The table lists the density of states near the Fermi level and mean nearest-neighbour distance of 9 films with (10-10) faces. All values were calculated with PBE in the unnamed code.

```
crystal          crystal structure                    film  DOS within 0.2 eV of the Fermi level (states/eV per atom)  mean nearest-neighbour distance (Å)
Nb2InN3(10-10)                   –  8 Å, In at the surface                                                      0.329                               2.1951
HfN(10-10)               NiAs type                  10.9 Å                                                      0.383                               2.2327
ZrTa2N3(10-10)               P-62m                   4.6 Å                                                      0.559                               2.0023
SrCu4As2(10-10)               R-3m                   4.9 Å                                                      0.600                               2.5085
Nb2AlC(10-10)             P6_3/mmc                  10.8 Å                                                      0.601                               2.3163
TiS(10-10)               NiAs type                   5.6 Å                                                      0.622                               2.4232
AlNi(10-10)                   R-3m                   3.9 Å                                                      0.688                               2.3967
NiPd5(10-10)                 P-3m1                   4.8 Å                                                      1.803                               2.5767
Ni(10-10)                      hcp                   8.6 Å                                                      1.845                               2.4354
```

Ni(10-10) has the highest density of states near the Fermi level of the table, 1.845 states/eV per atom. Nb2InN3(10-10) has the lowest, 0.329 states/eV per atom. In most pairs of crystals, the one with the larger mean nearest-neighbour distance also has the higher density of states near the Fermi level. SrCu4As2(10-10) and AlNi(10-10) go against this tendency. SrCu4As2(10-10) has the larger mean nearest-neighbour distance, 2.5085 Å against 2.3967 Å. Yet its density of states near the Fermi level is lower, 0.600 states/eV per atom against 0.688 states/eV per atom. The mean density of states near the Fermi level is 1.445 states/eV per atom for the 3 crystals that contain nickel. For the rest it is 0.516 states/eV per atom. A similar mean nearest-neighbour distance does not imply a similar density of states near the Fermi level. TiS(10-10) has 2.4232 Å and Ni(10-10) has 2.4354 Å. The densities of states near the Fermi level are 0.622 states/eV per atom and 1.845 states/eV per atom.